We calculate the minimum direct gap, electron affinity and ionisation energy of 10 films with (100) faces with HSE06@PBE, running GPAW, and collect the results in this table. All structures use geometries that PBE relaxed beforehand.

```
crystal	crystal structure	film	minimum direct gap (eV)	electron affinity (eV)	ionisation energy (eV)
Si2Ge(100)	C2/m	5.9 Å, H-capped	2.17	3.1	5.235
Si3Ge2(100)	C2/m	5.7 Å, H-capped	2.30	3.0	5.324
Al3Ga2As3P2(100)	Imm2	6.0 Å	1.26	4.8	5.786
PbSbBrO2(100)	I4mm	5.9 Å	2.20	3.9	5.900
Pd3Pt3Se2S4(100)	–	9 Å, Se at the surface	0.97	5.2	6.041
ZrO2(100)	P4_2/nmc	5.4 Å	4.50	1.6	6.118
Cd2SnF6(100)	I4/mmm	4.0 Å	3.99	3.8	6.859
Zr2SiSnO8(100)	I-4m2	3.4 Å	4.31	3.8	7.864
AlGaO3(100)	C2/m	11.8 Å	4.74	3.4	8.184
GeO2(100)	Pbcn	8.8 Å	3.41	6.5	9.745
```

GeO2(100) has the highest ionisation energy in the table, at 9.745 eV, and Si2Ge(100) has the lowest, at 5.235 eV. A larger minimum direct gap generally goes with a higher ionisation energy in this table. Compare Si3Ge2(100) with Pd3Pt3Se2S4(100): Si3Ge2(100) has a larger minimum direct gap (2.30 eV against 0.97 eV), and still its ionisation energy is lower (5.324 eV against 6.041 eV). Averaged over the 5 crystals that contain oxygen, the ionisation energy comes to 7.562 eV. The other crystals give a mean of 5.849 eV.